Table of band gaps for crystals that contain oxygen

I have now computed band gaps for 19 crystals that contain oxygen with PBEsol, running GPAW, and the results are collected in the following table. The starting point was a set of structures relaxed earlier with r2SCAN. I list the mean atomic mass for reference. It comes from the chemical formula, not from the calculations.

| crystal | structure | band gap (eV) | mean atomic mass (u) |
|---|---|---|---|
| Si3GeO8 | Pmmm | 3.85 | 24 |
| TiO2 | P3_221 | 3.25 | 27 |
| Ti3GeO8 | Pmmm | 1.25 | 29 |
| Ti3NbO8 | P2/m | 0.00 | 30 |
| TiGe3O8 | C2/m | 1.68 | 33 |
| TiV2WO8 | P2 | 0.00 | 38 |
| Ti2NbWO8 | Immm | 0.00 | 42 |
| Zn2GeSn2O8 | C2/m | 1.10 | 44 |
| SnO2 | I4_1/amd | 1.36 | 50 |
| WTeO6 | P4/mmm | 0.00 | 51 |
| BaCaSn2O6 | P4/mmm | 1.21 | 51 |
| ZnWO4 | P2/c | 2.66 | 52 |
| HfTiTaRuO8 | P-1 | 0.00 | 53 |
| Ba2TiSnO6 | P4/mmm | 2.42 | 54 |
| Ge3Bi2O9 | P6_3/m | 3.00 | 56 |
| BaCu2O2 | I4_1/amd | 1.31 | 59 |
| CdO | rock salt | 0.00 | 64 |
| ScPb2SbO6 | P4/mmm | 1.45 | 68 |
| RuPbBi2O6 | Pmm2 | 0.00 | 82 |

In this table, the mean atomic mass and the band gap show no clear connection. Averaged over the 5 crystals that contain germanium, the band gap is 2.18 eV. For the rest it is 0.98 eV.

Some of these crystals exist only on paper, and calculations of this kind cannot show whether each of them can be made.